A table of elastic constant C12, elastic constant C11 and Young's modulus for crystals that contain cobalt

This table gathers 12 crystals that contain cobalt and gives the elastic constant C12, elastic constant C11 and Young's modulus of each, as MACE-MPA-0 predicts them in MACE 0.3.16.

```
crystal	C12 (GPa)	C11 (GPa)	Young's modulus (GPa)
CoRhRu (P3m1)	179.20	504.04	368.42
Co8CN (Fm-3m)	105.35	390.10	270.39
LiTiCo6C2 (P4/mmm)	105.55	361.80	201.93
Co3RuSi3Ge (R3)	131.35	351.09	283.41
HfCo6Si6 (P6/mmm)	123.94	338.74	276.19
FeCoRuSi (F-43m)	194.28	335.65	262.26
Al3CoNiIr (P3m1)	136.95	321.84	204.73
Ta4Co7Ge6 (Im-3m)	140.66	318.12	259.71
MnCo (CsCl type)	133.45	271.78	264.56
ErCoAuB2 (I-4m2)	134.52	239.15	200.42
Al10CoMo (R-3)	80.59	178.83	131.54
Co2Ag5Pd2Sn3 (P3m1)	83.60	151.27	41.57
```

Where the elastic constant C11 is higher, the Young's modulus tends to be higher too. Compare LiTiCo6C2 with MnCo. The elastic constant C11 is higher for LiTiCo6C2, 361.80 GPa against 271.78 GPa, and still the Young's modulus of LiTiCo6C2 is lower: 201.93 GPa against 264.56 GPa. No crystal here has a Young's modulus above that of CoRhRu, 368.42 GPa, and none falls below that of Co2Ag5Pd2Sn3, 41.57 GPa.